We calculated mean nearest-neighbour distance, density and band gap for 13 crystals of three elements. The runs used PBE+D3 in CP2K 2026.2. Results are in the table. The mean atomic mass is not a calculated result. It follows from the formula.

| crystal | mean nearest-neighbour distance (Å) | density (g/cm³) | band gap (eV) | mean atomic mass (u) |
|---|---|---|---|---|
| AlNO4 (P2_1) | 1.4461 | 2.60 | 5.314 | 17.5 |
| AlB7N8 (P-6m2) | 1.5059 | 2.20 | 2.657 | 13.4 |
| La2Si3O9 (P6_3/m) | 1.7431 | 4.05 | 4.561 | 36.1 |
| Si3SnC4 (P-43m) | 1.9452 | 4.46 | 1.875 | 31.4 |
| Sr2CuO3 (Immm) | 2.1518 | 5.36 | 0.000 | 47.8 |
| AgGaS2 (Ama2) | 2.3262 | 4.63 | 0.000 | 60.4 |
| GePb3C2 (Cm) | 2.3942 | 8.69 | 0.000 | 119.7 |
| LiAlBr4 (P-4m2) | 2.4989 | 3.90 | 0.545 | 58.9 |
| Bi2SeO2 (I4/mmm) | 2.5434 | 9.20 | 0.375 | 105.8 |
| NaLuS2 (R-3m) | 2.7272 | 5.11 | 2.352 | 65.5 |
| AlGaBi2 (R3m) | 2.7790 | 6.46 | 0.000 | 128.7 |
| Ag2IBr (Imma) | 2.9091 | 6.66 | 0.579 | 105.6 |
| BaIF (half-Heusler) | 3.2915 | 4.28 | 4.717 | 94.4 |

Sorting by mean nearest-neighbour distance roughly sorts by mean atomic mass too. A larger mean nearest-neighbour distance mostly means a higher mean atomic mass. Compare NaLuS2 and GePb3C2. Mean nearest-neighbour distance: 2.7272 Å and 2.3942 Å. Mean atomic mass: 65.5 u and 119.7 u. So NaLuS2 has the larger mean nearest-neighbour distance but the lower mean atomic mass. Compare also BaIF with Bi2SeO2. The mean nearest-neighbour distance is larger for BaIF (3.2915 Å) than for Bi2SeO2 (2.5434 Å). The mean atomic mass does not follow. It is lower for BaIF (94.4 u) than for Bi2SeO2 (105.8 u).